Table below has 19 films with (010) faces. Columns: surface energy and mean nearest-neighbour distance. All values calculated with PET-OMat-S in UPET.

```
crystal           crystal structure    film  surface energy (J/m²)  mean nearest-neighbour distance (Å)
LuZr(010)                        Cm   8.2 Å                    1.2                               3.1198
CsRbLu2Se4(010)                C2/m   4.2 Å                    0.3                               2.9346
ZrGa2(010)                     Cmmm  19.5 Å                    1.2                               2.8110
AgAu3(010)                     C2/m   5.7 Å                    0.9                               2.7984
TaW(010)                       Cmme  11.5 Å                    2.7                               2.7533
TiAl4W(010)                    Amm2   9.6 Å                    1.7                               2.6898
Ta2W2Mo(010)                     Cm   9.0 Å                    2.8                               2.6819
TiSi(010)                      Cmmm  10.3 Å                    1.0                               2.6385
TiGe2(010)                     Fddd  10.8 Å                    1.3                               2.6271
NbMn(010)                      Cmmm  11.1 Å                    1.8                               2.5545
AlGa2In2As5(010)                 Cm   6.2 Å                    0.5                               2.5115
AlGaSbAs(010)                    Cm   4.2 Å                    0.4                               2.4813
HfTiSi4(010)                   Amm2   3.6 Å                    1.9                               2.4725
NiIrSi2(010)                 Pmc2_1   6.0 Å                    2.6                               2.2965
ZrHf4N5(010)                   Immm   9.1 Å                    1.1                               2.1975
Ta4WC5(010)                    Immm   8.8 Å                    1.0                               2.1474
ZrTi3N4(010)                   C2/m   4.6 Å                    2.6                               2.0399
CoNiB2(010)                    Amm2   4.4 Å                    2.8                               1.9235
TaVO5(010)                   P2_1/m   5.6 Å                    0.5                               1.7906
```

In this table, mean nearest-neighbour distance does not track surface energy in any visible way. Mean nearest-neighbour distance runs from 1.7906 Å for TaVO5(010) up to 3.1198 Å for LuZr(010).